So what's in the table: 9 crystals that contain scandium, with density and minimum direct gap for each, worked out using PBEsol in Quantum ESPRESSO. Not all of these crystals are known to be makeable. Some exist only on paper, and calculations like these don't settle the question.

| crystal | structure | density (g/cm³) | minimum direct gap (eV) |
|---|---|---|---|
| LaYSc2O6 | P3m1 | 5.4 | 3.41 |
| Cs2KScI6 | Fm-3m | 4.0 | 2.37 |
| YScO3 | cubic perovskite | 4.8 | 2.35 |
| ScNbO4 | P-4m2 | 5.4 | 2.19 |
| ScZn2S3F | P-6m2 | 4.6 | 1.65 |
| Sc3Ga2N5 | Immm | 5.5 | 1.04 |
| Sc2AlGaSe6 | Cm | 4.8 | 0.49 |
| Y3ScIn2N6 | Pmmm | 6.5 | 0.40 |
| Sc3AlN4 | Pmmm | 4.3 | 0.20 |

Of all the crystals listed, Y3ScIn2N6 comes out with the highest density, 6.5 g/cm³, while Cs2KScI6 has the lowest, 4.0 g/cm³. Sorting by density doesn't put minimum direct gap in any recognisable order here.